I used UPET 0.3.1 with PET-OMat-S to calculate the elastic constant C12 and Debye temperature for 18 crystals that contain silver. The table gives the values I obtained.

| crystal | C12 (GPa) | elastic Debye temperature (K) |
|---|---|---|
| Ni3AgN (Pm-3m) | 134 | 400 |
| Al3CoNiAg (P3m1) | 98 | 391 |
| Al3NiAgIr (P4mm) | 96 | 361 |
| NiCu2Ag (P4/mmm) | 119 | 319 |
| AgRhIr2 (P3m1) | 148 | 312 |
| Cu3AgPt2 (P3m1) | 121 | 292 |
| FeAgPd6 (P4/mmm) | 129 | 287 |
| TiCu2AgW (I4mm) | 104 | 285 |
| AgW4 (I4/mmm) | 178 | 276 |
| Mg3Ag2S4 (P-43m) | 42 | 247 |
| InCoAgPd (P3m1) | 87 | 226 |
| InNiAgPd (P3m1) | 85 | 216 |
| ZnCuAgSiTe4 (I-4) | 38 | 204 |
| La2CuAg (P4/mmm) | 39 | 182 |
| GaAgTe2 (I-42d) | 34 | 176 |
| In8Co2AgAu (P422) | 67 | 161 |
| AgAuSn2 (P-3m1) | 61 | 143 |
| Al2AgSn2Sb (P-6m2) | 64 | 124 |

I found the highest Debye temperature for Ni3AgN, at 400 K, while the lowest belongs to Al2AgSn2Sb, at 124 K. Crystals with a higher Debye temperature mostly have a higher elastic constant C12 as well, though this is a tendency and not a strict rule. For Al3CoNiAg and AgW4, the relation is reversed. The Debye temperature of Al3CoNiAg is higher (391 K against 276 K), but its elastic constant C12 is lower (98 GPa against 178 GPa).